### Crystals of space group Cm that contain platinum: formation energy, mean nearest-neighbour distance and density

I ran 10 crystals of space group Cm that contain platinum through the unnamed code at the PBE level. The table gives their formation energy, mean nearest-neighbour distance and density.

| crystal | formation energy (eV/atom) | mean nearest-neighbour distance (Å) | density (g/cm³) |
|---|---|---|---|
| LuZrAu3Pt | −0.86 | 2.86 | 15.10 |
| LuZrAu2Pt2 | −0.92 | 2.84 | 15.34 |
| LuZrAuPt3 | −0.94 | 2.83 | 15.55 |
| MnCrCd2Pt2 | 0.06 | 2.70 | 9.84 |
| VCrCd2Pt2 | 0.11 | 2.66 | 9.92 |
| Pt3Te4Se2 | −0.37 | 2.64 | 9.36 |
| Pd5Pt3Si8 | −0.60 | 2.45 | 9.18 |
| Pt3Ir5Si8 | −0.73 | 2.41 | 12.41 |
| Ni5Pt3Si8 | −0.56 | 2.33 | 8.51 |
| Co5Pt3Si8 | −0.60 | 2.31 | 8.75 |

The highest density in the table belongs to LuZrAuPt3 (15.55 g/cm³). The lowest belongs to Ni5Pt3Si8 (8.51 g/cm³). Mean nearest-neighbour distance and density tend to go together. Where the mean nearest-neighbour distance is larger, the density is usually higher too.

Compare LuZrAu3Pt with LuZrAuPt3. LuZrAu3Pt has a larger mean nearest-neighbour distance (2.86 Å against 2.83 Å). Its density, though, is lower: 15.10 g/cm³ against 15.55 g/cm³. Likewise for MnCrCd2Pt2 and Pt3Ir5Si8. For MnCrCd2Pt2 the mean nearest-neighbour distance is 2.70 Å, for Pt3Ir5Si8 it is 2.41 Å. So MnCrCd2Pt2 has the larger mean nearest-neighbour distance. But the density of MnCrCd2Pt2 (9.84 g/cm³) is lower than that of Pt3Ir5Si8 (12.41 g/cm³). The 3 crystals that contain zirconium have a mean density of 15.33 g/cm³. The others average 9.71 g/cm³.